For 15 films that contain niobium, the density of states near the Fermi level and surface energy were calculated with r2SCAN using the unnamed plane-wave code, and the results are given in the table.

```
crystal           crystal structure    film  DOS within 0.2 eV of the Fermi level (states/eV per atom)  surface energy (J/m²)
NbSiAs(100)                  P4/nmm   5.2 Å                                                      0.682                    2.1
Nb2Ni(100)                   I4/mcm   6.2 Å                                                      1.344                    2.7
Nb2Mo3(100)                    C2/m  19.4 Å                                                      0.607                    3.1
YNbBe2Si2(11-20)              P-3m1   3.7 Å                                                      0.758                    2.0
TaNbC2(010)                    R-3m   9.4 Å                                                      0.335                    3.3
Ta6Nb(10-11)                    R-3   8.2 Å                                                      1.199                    2.8
Ta2NbO6(10-10)                P-3m1   9.4 Å                                                      0.322                    0.7
TiNbB2(010)                    Amm2   4.9 Å                                                      0.916                    3.7
NbB(001)                       Cmcm   4.7 Å                                                      0.348                    3.4
NbWO4(010)                     Cmmm   7.0 Å                                                      0.428                    1.2
Ta2Nb4C3(100)                  C2/m   8.1 Å                                                      0.812                    3.7
TaNbRu2(110)                 P4/mmm   8.6 Å                                                      0.879                    2.6
NbN(11-20)                NiAs type   7.5 Å                                                      0.372                    2.9
TaNb3S8(100)                   Cmmm   8.5 Å                                                      0.716                    0.4
TiNbO4(010)                    Cmmm  10.1 Å                                                      0.574                    0.7
```

For the crystals considered here, density of states near the Fermi level and surface energy vary largely independently of each other.